## Table of defect formation energy and maximum shift of a host atom for titanium interstitials

Each row of the table corresponds to one of 10 titanium interstitials and gives its defect formation energy and maximum shift of a host atom. The values were calculated with PBEsol using Quantum ESPRESSO.

| crystal | crystal structure | defect | defect formation energy (eV) | max. shift of a host atom (Å) |
|---|---|---|---|---|
| TiMoC | P3m1 | Ti interstitial, cell of 28 atoms | 5.117 | 0.23 |
| Ti2N | I4_1/amd | Ti interstitial, cell of 31 atoms | 4.018 | 0.95 |
| BaTiSi3O9 | P-6c2 | Ti interstitial, cell of 29 atoms | 3.935 | 0.35 |
| TiNbAlC | P-3m1 | Ti interstitial, cell of 33 atoms | 3.000 | 1.71 |
| TiSb2 | I4/mcm | Ti interstitial, cell of 25 atoms | 2.998 | 0.65 |
| BaTi2PbO6 | I4mm | Ti interstitial, cell of 31 atoms | 2.480 | 0.51 |
| BaTi2As2O | P4/mmm | Ti interstitial, cell of 25 atoms | 1.589 | 0.62 |
| ZrTiPb2O6 | Pmm2 | Ti interstitial, cell of 31 atoms | 1.340 | 0.87 |
| Zr3TiO8 | I-42m | Ti interstitial, cell of 25 atoms | 0.906 | 0.24 |
| ZrTi2GeO8 | Cm | Ti interstitial, cell of 37 atoms | 0.363 | 0.70 |

No clear trend connects the defect formation energy with the maximum shift of a host atom here. Of all entries, the Ti interstitial in TiMoC has the highest defect formation energy, at 5.117 eV, while the Ti interstitial in ZrTi2GeO8 has the lowest defect formation energy, at 0.363 eV. Splitting the table into the 3 crystals that contain zirconium and all others gives mean defect formation energies of 0.870 eV and 3.305 eV, respectively. A close match in defect formation energy does not imply a close match in maximum shift of a host atom, as the comparison of the Ti interstitial in TiNbAlC and the Ti interstitial in TiSb2 shows: their defect formation energies are 3.000 eV and 2.998 eV, their maximum shifts of a host atom 1.71 Å and 0.65 Å.

The energies listed for the defects assume that the defects are neutral and that atoms are exchanged with the pure elements.